Here we have 13 crystals that contain hafnium. Their effective hole mass, formation energy and effective electron mass were computed with PBE+D3(BJ), using VASP 6.6.1. The mean atomic mass column is not a result of the calculations but follows from the formula.

```json
[
  {"crystal": "Hf2BrN2Cl", "structure": "R3m", "hole mass (mₑ)": 1.1, "formation energy (eV/atom)": -1.9314, "electron mass (mₑ)": 0.98, "mean atomic mass (u)": 83.39},
  {"crystal": "Hf3SnSe5S3", "structure": "P3m1", "hole mass (mₑ)": 0.7, "formation energy (eV/atom)": -1.2208, "electron mass (mₑ)": 0.50, "mean atomic mass (u)": 95.43},
  {"crystal": "Hf2TiSnS8", "structure": "Cm", "hole mass (mₑ)": 0.6, "formation energy (eV/atom)": -1.2932, "electron mass (mₑ)": 0.52, "mean atomic mass (u)": 65.00},
  {"crystal": "Zr2Hf3S10", "structure": "P-3m1", "hole mass (mₑ)": 0.6, "formation energy (eV/atom)": -1.6824, "electron mass (mₑ)": 0.66, "mean atomic mass (u)": 69.23},
  {"crystal": "Zr2HfSnS8", "structure": "Cm", "hole mass (mₑ)": 0.6, "formation energy (eV/atom)": -1.3585, "electron mass (mₑ)": 0.53, "mean atomic mass (u)": 61.34},
  {"crystal": "ZrHf2PtS8", "structure": "P-1", "hole mass (mₑ)": 0.6, "formation energy (eV/atom)": -1.2972, "electron mass (mₑ)": 0.51, "mean atomic mass (u)": 74.98},
  {"crystal": "Hf3SeS5", "structure": "R3", "hole mass (mₑ)": 0.6, "formation energy (eV/atom)": -1.6362, "electron mass (mₑ)": 0.53, "mean atomic mass (u)": 86.08},
  {"crystal": "ZrHfSeS5", "structure": "Pm", "hole mass (mₑ)": 0.6, "formation energy (eV/atom)": -1.3283, "electron mass (mₑ)": 0.31, "mean atomic mass (u)": 63.62},
  {"crystal": "HfSn4Se2S8", "structure": "P3m1", "hole mass (mₑ)": 0.6, "formation energy (eV/atom)": -0.7193, "electron mass (mₑ)": 0.49, "mean atomic mass (u)": 71.18},
  {"crystal": "ZrHf3Se2S6", "structure": "Pm", "hole mass (mₑ)": 0.4, "formation energy (eV/atom)": -1.5997, "electron mass (mₑ)": 0.47, "mean atomic mass (u)": 81.42},
  {"crystal": "HfSeS", "structure": "P2_1/m", "hole mass (mₑ)": 0.4, "formation energy (eV/atom)": -1.5146, "electron mass (mₑ)": 0.65, "mean atomic mass (u)": 96.51},
  {"crystal": "Hf2Sn3Se5S5", "structure": "P3m1", "hole mass (mₑ)": 0.3, "formation energy (eV/atom)": -0.8790, "electron mass (mₑ)": 0.46, "mean atomic mass (u)": 84.55},
  {"crystal": "Zr2HfSeS5", "structure": "P3m1", "hole mass (mₑ)": 0.3, "formation energy (eV/atom)": -1.6176, "electron mass (mₑ)": 0.56, "mean atomic mass (u)": 66.69}
]
```

There is a clear tendency in the table for a larger effective electron mass to come with a lower formation energy. The tendency does not hold for Hf2TiSnS8 compared with ZrHf3Se2S6. Although the effective electron mass of Hf2TiSnS8 is larger, at 0.52 mₑ against 0.47 mₑ, its formation energy of -1.2932 eV/atom is higher than the -1.5997 eV/atom of ZrHf3Se2S6. The largest effective electron mass in the table belongs to Hf2BrN2Cl (0.98 mₑ), the smallest to ZrHfSeS5 (0.31 mₑ). Not every crystal in this list is known to be makeable, and some exist only on paper. Calculations of this kind cannot settle that.